Below are the calculated surface energy and mean nearest-neighbour distance of 9 films with (001) faces. All values come from PET-OMat-S calculations in UPET 0.3.1.

```
crystal          crystal structure    film  surface energy (J/m²)  mean nearest-neighbour distance (Å)
VO2(001)                  P4_2/mnm   5.7 Å                  1.227                                 1.83
V2B3(001)                     Cmcm   7.5 Å                  3.645                                 1.92
MnAl2FeSn2(001)              P-4m2   6.0 Å                  0.684                                 2.62
Ni3Sn2(001)                   Pnma  16.4 Å                  1.175                                 2.54
NiRuSiGe(001)                 P2_1   9.3 Å                  1.761                                 2.36
TiAu4(001)                    I4/m   5.9 Å                  1.362                                 2.82
AlCoRu(001)                   Cmcm   6.4 Å                  1.732                                 2.46
Na2SO4(001)                   Fddd  15.4 Å                  0.314                                 1.74
La(001)                        fcc  15.4 Å                  0.595                                 3.67
```

La(001) shows the largest mean nearest-neighbour distance in the table, 3.67 Å, while Na2SO4(001) shows the smallest, 1.74 Å. The mean nearest-neighbour distance does not follow the surface energy in any clear way here.